Below are gap between filled and empty levels and maximum atomic spin moment of 11 point defects in crystals that contain oxygen. All values were calculated with rVV10 in VASP. Relaxation of the structures was done earlier, with r2SCAN.

| crystal | crystal structure | defect | gap between filled and empty levels (eV) | max. spin moment of an atom (μB) |
|---|---|---|---|---|
| Zr3HfO8 | Amm2 | Y-doped, cell of 24 atoms | 0.000 | 0.09 |
| ZrO2 | Pca2_1 | 12.5% Ca | 0.000 | 0.00 |
| MgSiO3 | R-3 | In-doped, cell of 40 atoms | 0.000 | 0.09 |
| GeO2 | Pbcn | 12.5% Ag | 0.000 | 0.35 |
| Ba3Nb2O8 | R-3m | Hf-doped, cell of 26 atoms | 0.000 | 0.19 |
| GaBO3 | R-3c | Ge-doped, cell of 40 atoms | 0.129 | 0.35 |
| YGaO3 | P6_3cm | Cd-doped, cell of 30 atoms | 0.186 | 0.15 |
| YAlO3 | R32 | Y interstitial, cell of 41 atoms | 0.233 | 0.35 |
| SiO2 | P4_12_12 | Pd-doped, cell of 24 atoms | 0.264 | 0.74 |
| LaYH6O6 | P-6 | H vacancy (site 2 of 2), cell of 27 atoms | 0.285 | 0.61 |
| Hf3Ti3N4O6 | Amm2 | 16.7% Cl | 0.440 | 0.79 |

A larger maximum atomic spin moment generally goes with a larger gap between filled and empty levels here, though not in every case. One exception: the maximum atomic spin moment of GeO2 with 12.5% Ag is larger than that of Cd-doped YGaO3, 0.35 μB against 0.15 μB, yet its gap between filled and empty levels, 0.000 eV, is smaller than 0.186 eV.